### Films with (010) faces: electron affinity, ionisation energy and minimum direct gap

None of the values in this table are measured. The electron affinity, ionisation energy and minimum direct gap of these 7 films with (010) faces come from PBE0@PBE calculations carried out in GPAW 26.7.0. Before these calculations, the structures had been relaxed with LDA, which is not the method used for the values here.

```
crystal,crystal structure,film,electron affinity (eV),ionisation energy (eV),minimum direct gap (eV)
YTaO4(010),P2/c,16.1 Å,2.324,9.22,7.043
SrLiSb(010),Pnma,4.7 Å,1.984,3.92,1.936
ZnCdHgS3(010),Imm2,5.9 Å,3.516,6.64,3.123
SnSiO4(010),Cmmm,9.6 Å,4.613,8.64,4.120
Ta2O5(010),Cmmm,12.9 Å,3.695,7.18,4.510
GeSe2(010),Fdd2,21.3 Å,3.656,6.74,3.083
ZnCd2Te2Se(010),Imm2,6.5 Å,3.268,5.94,2.675
```

A higher ionisation energy usually goes with a larger minimum direct gap in this table. This is a tendency, and it has exceptions. A counterexample is SnSiO4(010), which has a higher ionisation energy than Ta2O5(010) (8.64 eV against 7.18 eV) and still a minimum direct gap that is smaller (4.120 eV against 4.510 eV). It helps to group the crystals. Those that contain oxygen, 3 in all, have a mean minimum direct gap of 5.224 eV, while the others come to 2.704 eV.